Table of density and volume per atom for crystals that contain scandium

In VASP 6.6.1, we ran PBE calculations on 11 crystals that contain scandium. The table holds the resulting density and volume per atom. The mean atomic mass follows from the formula of each crystal, so it is not a calculated result.

```
crystal,mean atomic mass (u),density (g/cm³),volume per atom (Å³)
ErSc2Sb3 (Amm2),103.74,6.949,24.79
Sc3Cu2 (Pm-3m),52.39,3.663,23.75
ScS (rock salt),38.51,3.594,17.79
ScTiSe3 (Cmmm),65.95,3.753,29.18
ScAl3As4 (Pm-3m),53.20,4.537,19.47
ScAl4As (F-43m),37.97,2.033,31.01
Lu2Sc3N (P6/mmm),83.14,5.198,26.56
Sc4Te (P6/mmm),61.48,3.061,33.35
Y3ScRu4 (Im-3m),89.49,7.826,18.99
NaSc2 (P6/mmm),37.63,2.315,27.00
Na2Sc (cubic Laves),30.31,1.730,29.10
```

If you compare the density and the mean atomic mass column, you will see that a higher density mostly goes with a higher mean atomic mass. Sc3Cu2 and Sc4Te go against this tendency. The density is 3.663 g/cm³ for Sc3Cu2 and 3.061 g/cm³ for Sc4Te, so it is higher for Sc3Cu2, but the mean atomic mass of Sc3Cu2 is lower: 52.39 u compared with 61.48 u. Because density equals the mean atomic mass divided by the volume per atom, Sc4Te can be less dense than Sc3Cu2 despite its heavier atoms. Its volume per atom is 33.35 Å³, against 23.75 Å³ for Sc3Cu2. The highest density in the table belongs to Y3ScRu4 and the lowest density to Na2Sc.